Below are 10 point defects in crystals that contain oxygen with their outward shift of the neighbours, maximum shift of a host atom, maximum gap near the Fermi level and defect formation energy, as calculated in VASP with PBEsol.

| crystal | crystal structure | defect | mean outward shift of neighbours (Å) | max. shift of a host atom (Å) | max. gap near the Fermi level (eV) | defect formation energy (eV) |
|---|---|---|---|---|---|---|
| LiMnRhO4 | Imma | Mn-on-Rh antisite, cell of 28 atoms | -0.10 | 0.12 | 0.41 | -2.3 |
| Ti2MnSnO6 | R3 | Mn-on-Sn antisite, cell of 40 atoms | -0.15 | 0.29 | 1.02 | -0.3 |
| AlInCu2O4 | P2/m | Cu vacancy (site 2 of 2), cell of 31 atoms | 0.08 | 0.11 | 1.48 | 1.4 |
| MoPbO4 | I4_1/a | O vacancy, cell of 23 atoms | 0.18 | 0.82 | 1.66 | 5.3 |
| Ga4GeO8 | C2/m | O vacancy (next to 4 Ga), cell of 25 atoms | -0.07 | 0.46 | 1.84 | 4.7 |
| SnSiO4 | Cmmm | Si vacancy, +1.5% biaxial strain in the (001) plane, cell of 23 atoms | 0.22 | 0.37 | 2.03 | 13.5 |
| MgZnO2 | Pmc2_1 | O vacancy (site 2 of 2), cell of 31 atoms | -0.09 | 0.26 | 2.17 | 4.8 |
| MgTa2O6 | P4_2/mnm | O vacancy (site 2 of 2), cell of 35 atoms | 0.00 | 0.05 | 2.31 | 6.7 |
| Mg3ZnO4 | Cmmm | O vacancy (next to 4 Mg and 2 Zn), −1% biaxial strain in the (001) plane, cell of 31 atoms | -0.05 | 0.28 | 2.45 | 5.7 |
| LaYAl2O6 | Imm2 | Al vacancy, cell of 39 atoms | 0.12 | 0.21 | 4.03 | 12.3 |

On the whole, the defect formation energy and the maximum gap near the Fermi level go up together: a higher defect formation energy tends to come with a larger maximum gap near the Fermi level. The Si vacancy in SnSiO4 and the O vacancy in Mg3ZnO4 go the other way. Although the defect formation energy of the Si vacancy in SnSiO4 (13.5 eV) is higher than that of the O vacancy in Mg3ZnO4 (5.7 eV), the maximum gap near the Fermi level of the Si vacancy in SnSiO4 (2.03 eV) is smaller than that of the O vacancy in Mg3ZnO4 (2.45 eV). The Al vacancy in LaYAl2O6 comes out with the largest maximum gap near the Fermi level, at 4.03 eV, while the Mn-on-Rh antisite in LiMnRhO4 has the smallest maximum gap near the Fermi level, at 0.41 eV.